The table below lists the longitudinal speed of sound, Debye temperature and Grüneisen parameter of 7 crystals of space group P4/mmm, all calculated with PBEsol in VASP.

| crystal | longitudinal speed of sound (km/s) | elastic Debye temperature (K) | Grüneisen parameter at 300 K |
|---|---|---|---|
| Mg4GePb | 4.483 | 307.9 | 1.465 |
| NbWSi4 | 7.479 | 638.6 | 1.622 |
| ScAlIr2 | 5.178 | 376.9 | 1.961 |
| NiCu2Ag | 4.905 | 340.0 | 2.146 |
| Cd3SnSe4 | 3.911 | 239.3 | 2.260 |
| AgAu | 3.581 | 200.2 | 2.705 |
| Co2RuSi3 | 6.912 | 495.3 | 2.724 |

Sorting the crystals by Debye temperature gives exactly the same order as sorting them by longitudinal speed of sound, without exception. The longitudinal speed of sound ranges from 3.581 km/s for AgAu up to 7.479 km/s for NbWSi4.